Crystals that contain silicon: calculated band gaps

Below are calculated values of the band gaps for 9 crystals that contain silicon, obtained with PBE in Quantum ESPRESSO 7.5. The geometries used here come from earlier relaxations with PBEsol. Unlike the other columns, the mean atomic mass comes straight from the chemical formula and was not calculated. With PBE, calculated band gaps usually come out smaller than the measured values.

```json
[
  {"crystal": "ZrSi2O6 (C222)", "band gap (eV)": 5.114, "mean atomic mass (u)": 27.0},
  {"crystal": "Si2SnO6 (C2)", "band gap (eV)": 3.432, "mean atomic mass (u)": 30.1},
  {"crystal": "HfSiO4 (Pmn2_1)", "band gap (eV)": 3.009, "mean atomic mass (u)": 45.1},
  {"crystal": "SiC3 (P-4m2)", "band gap (eV)": 1.291, "mean atomic mass (u)": 16.0},
  {"crystal": "HfSiC2 (R3m)", "band gap (eV)": 1.258, "mean atomic mass (u)": 57.6},
  {"crystal": "NiRuSi2 (P2_1)", "band gap (eV)": 0.000, "mean atomic mass (u)": 54.0},
  {"crystal": "CoPd5Si2Ge (Pm)", "band gap (eV)": 0.000, "mean atomic mass (u)": 80.0},
  {"crystal": "NiPdSiGe (Pm)", "band gap (eV)": 0.000, "mean atomic mass (u)": 66.5},
  {"crystal": "Pt4SiGe (P-6m2)", "band gap (eV)": 0.000, "mean atomic mass (u)": 146.8}
]
```

The mean band gap is 3.852 eV among the 3 crystals that contain oxygen and 0.425 eV among those that do not. There is a general tendency for the mean atomic mass to be lower where the band gap is larger. Si2SnO6 and SiC3 go against this tendency: with a band gap of 3.432 eV, Si2SnO6 exceeds SiC3 (1.291 eV) in this respect, yet its mean atomic mass, 30.1 u, is higher than that of SiC3, 16.0 u.